# Lattice parameter a, minimum optical phonon frequency and maximum zone-centre phonon frequency without LO shift for a set of crystals of the Cu3Au type

This table holds the lattice parameter a, minimum optical phonon frequency and maximum zone-centre phonon frequency without LO shift of 8 crystals of the Cu3Au type. All values were computed in SIESTA at the optB88-vdW level.

```
crystal   a (Å)  min. optical phonon at Γ (cm⁻¹)  max. phonon at Γ, no LO shift (cm⁻¹)
InAg3    4.2467                            91.68                                 151.5
Ag3Au    4.1550                            95.42                                 166.3
TiPt3    3.9526                            91.78                                 170.0
FePt3    3.9211                            97.76                                 175.9
CrPt3    3.9200                           115.27                                 190.3
AlPt3    3.9340                            89.49                                 204.8
NiPt3    3.8858                           116.56                                 214.8
Al3Rh    3.9003                           117.39                                 350.5
```

The lattice parameter a is largest for InAg3 (4.2467 Å) and smallest for NiPt3 (3.8858 Å). As a tendency, the crystals with the higher maximum zone-centre phonon frequencies without LO shift are those with the smaller lattice parameters a, with some exceptions. One case against the tendency: AlPt3 has a maximum zone-centre phonon frequency without LO shift of 204.8 cm⁻¹ and FePt3 one of 175.9 cm⁻¹, but the lattice parameter a of AlPt3 (3.9340 Å) is larger than that of FePt3 (3.9211 Å). The 5 crystals that contain platinum have a mean lattice parameter a of 3.9227 Å, the others one of 4.1007 Å.